Calculated distance to the site's neighbours, substitution energy and change in volume per atom for antimony-doped crystals

This page collects the distance to the site's neighbours, substitution energy and change in volume per atom of 9 antimony-doped crystals, as calculated with PET-OMat-S in UPET.

| crystal | crystal structure | defect | mean distance to neighbours (Å) | substitution energy (eV) | change in volume (%) |
|---|---|---|---|---|---|
| Cs2Na2TeS | P4mm | Sb-doped, cell of 24 atoms | 3.22 | 2.393 | 4.5 |
| Si3N4 | P6_3/m | Sb-doped, cell of 28 atoms | 1.98 | 6.375 | 4.3 |
| Zn4CdSe4S | R3m | Sb-doped, cell of 30 atoms | 2.78 | 2.317 | 2.8 |
| Rb5CuSe3 | P-62m | Sb-doped, cell of 27 atoms | 2.57 | 2.161 | 2.7 |
| AlGaCu2Se4 | I-4 | Sb-doped, cell of 32 atoms | 2.56 | 1.679 | 1.5 |
| CaPtB2O6 | R-3 | Sb-doped, cell of 40 atoms | 2.02 | −2.710 | 0.6 |
| AgSnSe2 | R-3m | Sb-doped, cell of 28 atoms | 2.89 | 0.435 | 0.4 |
| MgCd2Hg2Te5 | I-4m2 | Sb-doped, cell of 30 atoms | 2.77 | 0.787 | 0.0 |
| CaMg2Bi2 | P-3m1 | Sb-doped, cell of 30 atoms | 3.08 | −0.472 | −0.6 |

Crystals with a higher substitution energy mostly show a larger change in volume per atom as well, with some exceptions. Comparing Sb-doped MgCd2Hg2Te5 and Sb-doped CaPtB2O6 shows an exception. The substitution energy is higher for Sb-doped MgCd2Hg2Te5 (0.787 eV) than for Sb-doped CaPtB2O6 (−2.710 eV). The change in volume per atom, however, is smaller for Sb-doped MgCd2Hg2Te5 (0.0 %) than for Sb-doped CaPtB2O6 (0.6 %). Of all the entries, Sb-doped Si3N4 comes out with the highest substitution energy (6.375 eV) and Sb-doped CaPtB2O6 with the lowest substitution energy (−2.710 eV).

All defects are taken as neutral, with energies referred to the pure elements for any atoms added or removed.